**Crystals that contain nickel: calculated elastic constant C44, maximum zone-centre phonon frequency without LO shift and volume per atom**

For 15 crystals that contain nickel, the elastic constant C44, maximum zone-centre phonon frequency without LO shift and volume per atom listed in the table are results of calculations carried out with UPET at the PET-OMat-S level.

\begin{tabular}{lrrrr}
\hline
crystal & structure & C44 (GPa) & max. phonon at Γ, no LO shift (cm⁻¹) & volume per atom (Å³) \\
\hline
NiAuSn & I4/mmm & 24 & 188.7 & 17.858 \\
NiCu4AgSn2 & R3m & 10 & 192.7 & 15.053 \\
Al2NiAg & R3m & 42 & 344.6 & 15.001 \\
Ni2SeS & P-6m2 & 8 & 223.7 & 14.403 \\
NiRu2Mo & P-6m2 & 97 & 232.2 & 13.654 \\
Co2NiIrGe4 & P4/mmm & 1 & 222.7 & 13.294 \\
NiRhRu & P3m1 & 107 & 249.3 & 13.032 \\
NiCu2Ag & P4/mmm & 77 & 231.8 & 12.965 \\
NiRu2 & P-62m & 104 & 260.6 & 12.885 \\
Al3FeNi3Ag & P4mm & 100 & 344.8 & 12.476 \\
GaNi2Ru & Heusler & 88 & 199.4 & 12.467 \\
Al3GaNi4 & P4/mmm & 112 & 349.9 & 12.083 \\
Fe4Co3Ni & Im-3m & 117 & 283.6 & 11.475 \\
MnFeNi6 & Fm-3m & 134 & 298.3 & 11.151 \\
MnCoNi & P3m1 & 90 & 276.9 & 10.640 \\
\hline
\end{tabular}

The data suggest that the elastic constant C44 is generally lower in crystals whose volume per atom is larger. A counterexample is provided by NiRhRu, whose volume per atom is larger than that of GaNi2Ru (13.032 Å³ against 12.467 Å³) while its elastic constant C44 is higher (107 GPa against 88 GPa). Likewise, NiAuSn has a larger volume per atom than Co2NiIrGe4, with 17.858 Å³ against 13.294 Å³, but its elastic constant C44 of 24 GPa is nonetheless higher than that of Co2NiIrGe4, which is 1 GPa. For the 3 crystals that contain iron, the mean elastic constant C44 comes to 117 GPa, and for the remaining crystals to 63 GPa.